CP2K was used to compute the volume per atom and density of 9 crystals that contain oxygen with PBE. The table collects the results. The mean atomic mass is not a calculated result. It follows directly from each formula.

```
crystal           structure  volume per atom (Å³)  mean atomic mass (u)  density (g/cm³)
Sn3O                   R-3c                23.573                    93              6.6
HfO2               P4_2/nmc                11.041                    70             10.6
SrHfO3     cubic perovskite                14.068                    63              7.4
AlBiO3                  R3c                11.494                    57              8.2
NbWO4                Pmn2_1                11.627                    57              8.1
Sn3PO4F3                 R3                19.114                    46              4.0
Zr2HfTiO8                Pm                20.241                    45              3.7
NaInO2                 R-3m                13.102                    42              5.4
K2SiO3                 C2/c                18.866                    26              2.3
```

Sn3O has the largest volume per atom in the table, at 23.573 Å³. HfO2 has the smallest, at 11.041 Å³. As a rule, the density goes down as the volume per atom goes up. It is a tendency, not a law. Sn3O and K2SiO3 go against the trend. The volume per atom is 23.573 Å³ for Sn3O and 18.866 Å³ for K2SiO3. But the density is 6.6 g/cm³ for Sn3O and 2.3 g/cm³ for K2SiO3, so it is higher for Sn3O. The mean atomic mass of Sn3O is 93 u. For K2SiO3 it is 26 u. This is why Sn3O ends up denser than K2SiO3, even though each of its atoms has more room.